## Films with (11-20) faces: surface energy and mean nearest-neighbour distance

The table lists the surface energy and mean nearest-neighbour distance of 9 films with (11-20) faces, calculated with PET-MAD-S 1.6 in UPET 0.3.1.

```
crystal             crystal structure    film  surface energy (J/m²)  mean nearest-neighbour distance (Å)
CsNaCl2(11-20)                   R-3m   4.4 Å                  0.163                               2.8386
AuPd(11-20)                      R-3m  10.1 Å                  1.441                               2.7750
AlAg(11-20)                   WC type   5.9 Å                  0.984                               2.6817
In5Sb2As2P(11-20)                 R3m   4.5 Å                  0.436                               2.6251
PdPtTe2(11-20)                    R3m   6.0 Å                  0.514                               2.5984
Al3Ga2Sb4As(11-20)                R3m   8.7 Å                  0.618                               2.5841
Hg2SeS(11-20)                    P3m1   8.7 Å                  0.170                               2.5167
Be2CdHgS4(11-20)                 P3m1   7.5 Å                  0.119                               2.2121
Sc2AlGaN4(11-20)                 P3m1   5.0 Å                  1.733                               1.9214
```

At 2.8386 Å, the mean nearest-neighbour distance of CsNaCl2(11-20) is the largest in the table. At 1.9214 Å, that of Sc2AlGaN4(11-20) is the smallest. Here the mean nearest-neighbour distance says little about the surface energy.